Calculated mean nearest-neighbour distance and surface energy for films that contain hafnium

I used SevenNet with SevenNet-l3i5 to calculate the mean nearest-neighbour distance and surface energy of the 11 films that contain hafnium in this table.

| crystal | crystal structure | film | mean nearest-neighbour distance (Å) | surface energy (J/m²) |
|---|---|---|---|---|
| HfTi2N3(001) | Immm | 13.7 Å | 2.124 | 2.4 |
| HfSi(001) | Pnma | 10.4 Å | 2.561 | 2.1 |
| HfRu(110) | CsCl type | 18.1 Å | 2.768 | 1.7 |
| ZrHfCN(11-20) | P3m1 | 6.4 Å | 2.165 | 2.2 |
| HfGeN2O(010) | Cc | 9.3 Å | 1.818 | 1.2 |
| HfTiSi4(110) | F222 | 4.2 Å | 2.493 | 1.9 |
| ZrHfO4(001) | P2_1 | 5.2 Å | 1.997 | 1.8 |
| HfMo(010) | Cmmm | 12.3 Å | 2.781 | 1.1 |
| Ba2HfO4(001) | I4/mmm | 6.8 Å | 2.321 | 0.5 |
| HfO2(100) | P4_2/nmc | 10.8 Å | 2.036 | 1.0 |
| HfTiSi2(010) | Pmc2_1 | 10.2 Å | 2.518 | 2.1 |

Of all entries, HfMo(010) comes out with the largest mean nearest-neighbour distance (2.781 Å). The smallest mean nearest-neighbour distance is that of HfGeN2O(010), at 1.818 Å. Set side by side, the surface energies and mean nearest-neighbour distances of these crystals show no clear pattern.